For 9 films with (001) faces that contain oxygen we calculated electron affinity, minimum direct gap and surface energy with r2SCAN+D3(BJ)-ATM, using the unnamed code, and collected the results in the table.

```
crystal	crystal structure	film	electron affinity (eV)	minimum direct gap (eV)	surface energy (J/m²)
CaSO4(001)	Cmcm	10.5 Å	1.10	6.959	0.5
ThGeO4(001)	I4_1/a	11.5 Å	2.50	4.536	1.2
TaAlO4(001)	C2/m	12.3 Å	2.76	4.512	1.1
LaScO3(001)	Pnma	8.5 Å	1.88	4.110	1.5
SiGeN2O(001)	P2_1	14.4 Å	3.44	3.504	1.8
NbGaO4(001)	P2/c	12.4 Å	4.03	3.123	1.6
Mg4Zn3O7(001)	C2/m	13.4 Å	3.25	2.911	1.7
ScVO4(001)	I4_1/a	13.2 Å	5.34	2.767	0.9
LaBiO4(001)	C2/c	6.2 Å	4.42	1.352	1.2
```

The electron affinity and the minimum direct gap tend to move in opposite directions: a larger electron affinity usually comes with a smaller minimum direct gap. An exception appears with ThGeO4(001) (electron affinity 2.50 eV, minimum direct gap 4.536 eV) and LaScO3(001) (electron affinity 1.88 eV, minimum direct gap 4.110 eV): the crystal with the larger electron affinity, ThGeO4(001), has the larger minimum direct gap. The electron affinity ranges from 1.10 eV for CaSO4(001) up to 5.34 eV for ScVO4(001).